Calculated outward shift of the neighbours, defect formation energy, density of states near the Fermi level and maximum shift of a host atom of point defects in crystals that contain aluminium

The table lists the outward shift of the neighbours, defect formation energy, density of states near the Fermi level and maximum shift of a host atom of 9 point defects in crystals that contain aluminium, calculated with PBE in VASP 6.6.1.

```
crystal    crystal structure                                                defect  mean outward shift of neighbours (Å)  defect formation energy (eV)  DOS within 0.4 eV of the Fermi level (states/eV per atom)  max. shift of a host atom (Å)
Al2Co              CdI2 type                   Co-on-Al antisite, cell of 27 atoms                                  -0.1                        -0.011                                                        0.7                          0.117
AlGaAsN                 P3m1                          As vacancy, cell of 35 atoms                                  -0.2                         0.041                                                        0.1                          0.430
AlInSbP                  R3m                   Al-on-Sb antisite, cell of 28 atoms                                  -0.1                         0.078                                                        0.3                          0.596
Al2Pd3                I4/mmm           Pd vacancy (14-fold site), cell of 24 atoms                                   0.0                         0.359                                                        0.4                          0.071
AlNiCu                  P3m1                          Ni vacancy, cell of 26 atoms                                   0.0                         1.430                                                        0.6                          0.073
Al5W                  P6_322                           W vacancy, cell of 35 atoms                                   0.0                         1.681                                                        0.3                          0.052
TiAl3Ni2               P-3m1  Al vacancy (next to 6 Al and 6 Ni), cell of 23 atoms                                   0.0                         1.859                                                        0.8                          0.064
Al10CuPt4             I4/mmm            Al vacancy (site 1 of 3), cell of 29 atoms                                   0.0                         2.328                                                        0.4                          0.040
Zr2AlN              P6_3/mmc                          Al vacancy, cell of 31 atoms                                   0.0                         2.970                                                        0.5                          0.074
```

There is a tendency for a larger outward shift of the neighbours to go with a higher defect formation energy. The trend does not hold everywhere. Compared with the As vacancy in AlGaAsN, the Co-on-Al antisite in Al2Co has a larger outward shift of the neighbours (-0.1 Å against -0.2 Å), but its defect formation energy is lower (-0.011 eV against 0.041 eV). Among these crystals, the defect formation energy is highest for the Al vacancy in Zr2AlN and lowest for the Co-on-Al antisite in Al2Co, at 2.970 eV and -0.011 eV respectively. These are neutral defects, and the stated energies correspond to exchanging atoms with the pure elements.